**Table of crystals that contain antimony with densities of states near the Fermi level**

This table holds densities of states near the Fermi level of 7 crystals that contain antimony. None of it is measured. I calculated everything with PBEsol in GPAW. Before computing the values, I relaxed the structures with rev-vdW-DF2. The mean atomic mass is not computed. I derived it from the formula.

```
crystal            DOS within 0.2 eV of the Fermi level (states/eV per atom)  mean atomic mass (u)
AuGe2SbTe5 (P3m1)                                                        0.6                 122.4
Cd2Si2Sb3I3 (Cm)                                                         0.3                 102.7
CoNiSbI (P3m1)                                                           0.8                  91.6
SnPbSbF (Amm2)                                                           0.4                 116.7
Mn2SbBr (R3m)                                                            0.5                  77.9
GaGe2SbTe5 (P3m1)                                                        0.3                 108.3
CoSbSO2 (Pmm2)                                                           0.4                  49.0
```

There is no obvious link between the density of states near the Fermi level and the mean atomic mass in these data.